For 9 films with (100) faces that contain oxygen, the mean nearest-neighbour distance, band gap, electron affinity and surface energy were calculated with r2SCAN using the unnamed code, and the results are collected below.

```
crystal         crystal structure    film  mean nearest-neighbour distance (Å)  band gap (eV)  electron affinity (eV)  surface energy (J/m²)
VSbO4(100)                  I-4m2   3.9 Å                               1.7941            2.7                   4.356                  0.026
SrO2(100)                    Cmcm   5.2 Å                               1.8198            3.0                   1.187                  0.431
ZnGeO3(100)                  Pnma   5.1 Å                               1.8479            2.0                   4.607                  1.115
TeO2(100)              P2_12_12_1   4.3 Å                               1.8886            4.0                   2.257                  0.180
ScZrTaO6(100)              P4_2nm   9.6 Å                               1.9554            4.1                   3.946                  1.280
ZrO2(100)                P4_2/nmc   7.2 Å                               2.0163            4.0                   2.167                  1.195
Sr2ZrTiO6(100)               I4/m  11.4 Å                               2.0480            3.4                   2.928                  1.191
MgBi2O6(100)             P4_2/mnm   9.7 Å                               2.0518            1.0                   7.195                  1.144
Ca2SnO4(100)                 Pbam   5.7 Å                               2.1054            2.0                   3.455                  1.768
```

The mean nearest-neighbour distance is largest for Ca2SnO4(100), at 2.1054 Å, and smallest for VSbO4(100), at 1.7941 Å. A higher surface energy mostly goes with a larger mean nearest-neighbour distance, though not in every case. Compared with MgBi2O6(100), ScZrTaO6(100) has a higher surface energy (1.280 J/m² versus 1.144 J/m²) and yet a smaller mean nearest-neighbour distance (1.9554 Å versus 2.0518 Å).